# Young's modulus, bulk modulus and density across crystals of four elements

For 12 crystals of four elements we have calculated the Young's modulus, bulk modulus and density with PBE, and the runs were done in the unnamed plane-wave code. The results are tabulated below. The mean atomic mass given in the table is simply taken from the formula of each crystal.

```
crystal              Young's modulus (GPa)  bulk modulus (GPa)  mean atomic mass (u)  density (g/cm³)
NaCuAg2I4 (P-42m)                    14.94                  23                 101.2              4.7
Cs6TeSF2 (Fm-3m)                     21.95                  16                  99.5              4.2
K2CaIN (P4/mmm)                      34.16                  20                  51.8              2.7
CsK3Pt2C4 (P3m1)                     41.98                  37                  68.8              4.4
LiTi4CuS8 (F-43m)                    77.55                  79                  37.0              3.4
GaIn3As2P2 (Fmm2)                    78.51                  56                  78.2              4.9
Zn2Ge2As3P (C2)                      99.13                  63                  66.5              4.9
Al2GaIn2P5 (R3m)                    100.51                  71                  50.8              3.7
GaInCu2O4 (P-6m2)                   113.11                 130                  47.0              6.1
Si3GeN4O2 (P1)                      203.40                 117                  24.5              3.2
Ti4Co4SbAs3 (P-43m)                 215.34                 155                  64.5              7.0
Ta2NbCN2 (Pm)                       408.20                 282                  82.5             11.6
```

There is a general tendency in the table for a higher bulk modulus to go with a higher Young's modulus, although it does not hold for every pair. Compare LiTi4CuS8 and Zn2Ge2As3P. Although LiTi4CuS8 has the higher bulk modulus (79 GPa, with 63 GPa for Zn2Ge2As3P), its Young's modulus is lower, at 77.55 GPa against 99.13 GPa.